Table of elastic constant C33 and transverse speed of sound: crystals that contain gold

For 13 crystals that contain gold, the table shows elastic constant C33 and transverse speed of sound. These are results of MACE-MPA-0 calculations run in MACE.

```json
[
  {"crystal": "FeAuPt2", "structure": "P4/mmm", "C33 (GPa)": 281.56, "transverse speed of sound (km/s)": 2.0},
  {"crystal": "CoAuSn2", "structure": "P-3m1", "C33 (GPa)": 189.82, "transverse speed of sound (km/s)": 1.9},
  {"crystal": "Ba3Au2O6", "structure": "I4/mmm", "C33 (GPa)": 94.88, "transverse speed of sound (km/s)": 1.9},
  {"crystal": "In2Ni3Au", "structure": "P-3m1", "C33 (GPa)": 241.77, "transverse speed of sound (km/s)": 1.8},
  {"crystal": "SrLi3AuSb2", "structure": "R3m", "C33 (GPa)": 88.99, "transverse speed of sound (km/s)": 1.8},
  {"crystal": "Co2Au3", "structure": "R-3m", "C33 (GPa)": 217.30, "transverse speed of sound (km/s)": 1.6},
  {"crystal": "Be4InAu3", "structure": "R3", "C33 (GPa)": 172.23, "transverse speed of sound (km/s)": 1.6},
  {"crystal": "CuAu", "structure": "P4/mmm", "C33 (GPa)": 141.34, "transverse speed of sound (km/s)": 1.5},
  {"crystal": "GaAuTe2", "structure": "R3m", "C33 (GPa)": 62.64, "transverse speed of sound (km/s)": 1.2},
  {"crystal": "Cs5AuSb2", "structure": "R-3m", "C33 (GPa)": 35.00, "transverse speed of sound (km/s)": 1.1},
  {"crystal": "In4Au", "structure": "I4_1/a", "C33 (GPa)": 59.59, "transverse speed of sound (km/s)": 1.0},
  {"crystal": "In2Au2Sn", "structure": "P-3m1", "C33 (GPa)": 48.55, "transverse speed of sound (km/s)": 0.8},
  {"crystal": "CsAu3Se2", "structure": "P-3m1", "C33 (GPa)": 5.91, "transverse speed of sound (km/s)": 0.7}
]
```

The lowest transverse speed of sound is that of CsAu3Se2, 0.7 km/s. The highest is that of FeAuPt2, 2.0 km/s. As a rule, though with exceptions, a crystal with a higher transverse speed of sound here also has a higher elastic constant C33. Ba3Au2O6 goes against this. Its transverse speed of sound is higher than that of Co2Au3 (1.9 km/s against 1.6 km/s), yet its elastic constant C33 is lower (94.88 GPa against 217.30 GPa). CoAuSn2 is another exception. It has the higher transverse speed of sound (1.9 km/s against 1.8 km/s for In2Ni3Au), yet its elastic constant C33 is lower, at 189.82 GPa against 241.77 GPa.